**Calculated volumes per atom of crystals of space group P-4m2 that contain sulfur**

Listed below are 14 crystals of space group P-4m2 that contain sulfur with their volumes per atom, as obtained from PET-OMat-S calculations in UPET. The mean atomic mass follows directly from the formula of each crystal and is not a result of the calculations.

```
crystal      mean atomic mass (u)  volume per atom (Å³)
CuInS2                         61                  21.7
ZnPbS2                         84                  27.3
ZnCuS2                         48                  18.9
MgZnS2                         38                  21.6
ScCuS2                         43                  21.2
ZrHfS4                         66                  20.8
MnHgS2                         80                  24.3
ZnHgS2                         83                  23.4
Ba3Sr3Sn2S2                    98                  40.3
Mg2SeS                         40                  25.0
Ba3Sr3Ge2S2                    88                  38.9
Hf3SnS8                        76                  21.2
Ba3Sr3Pb2S2                   115                  41.0
TlCuS2                         83                  22.9
```

The table shows a tendency for the mean atomic mass to be higher in crystals whose volume per atom is larger. Against the trend, Mg2SeS, although its volume per atom (25.0 Å³) is larger than that of Hf3SnS8 (21.2 Å³), has a mean atomic mass of 40 u, which is lower than the 76 u of Hf3SnS8. The values Ba3Sr3Ge2S2 38.9 Å³, Ba3Sr3Sn2S2 40.3 Å³, Ba3Sr3Pb2S2 41.0 Å³ show a rise in volume per atom with each step down the group. The 3 crystals that contain strontium have a mean volume per atom of 40.1 Å³, the remaining ones a mean of 22.6 Å³.